For this entry we calculated the minimum direct gaps of 7 crystals of space group I4_1/a that contain oxygen, using mBJ as implemented in VASP. The atomic positions and cell shapes used here were obtained earlier with PBEsol. No calculation is needed for the mean atomic mass: it follows from the chemical formula.

| crystal | minimum direct gap (eV) | mean atomic mass (u) |
|---|---|---|
| BaWO4 | 5.61 | 64.2 |
| ZrHfO4 | 5.50 | 55.6 |
| SrWO4 | 5.33 | 55.9 |
| BaMoO4 | 4.68 | 49.5 |
| BiAsO4 | 4.32 | 58.0 |
| WPbO4 | 3.90 | 75.8 |
| SbAsO4 | 3.26 | 43.4 |

The minimum direct gap ranges from 3.26 eV for SbAsO4 up to 5.61 eV for BaWO4. As far as this table goes, the minimum direct gap and the mean atomic mass are not related in any obvious way.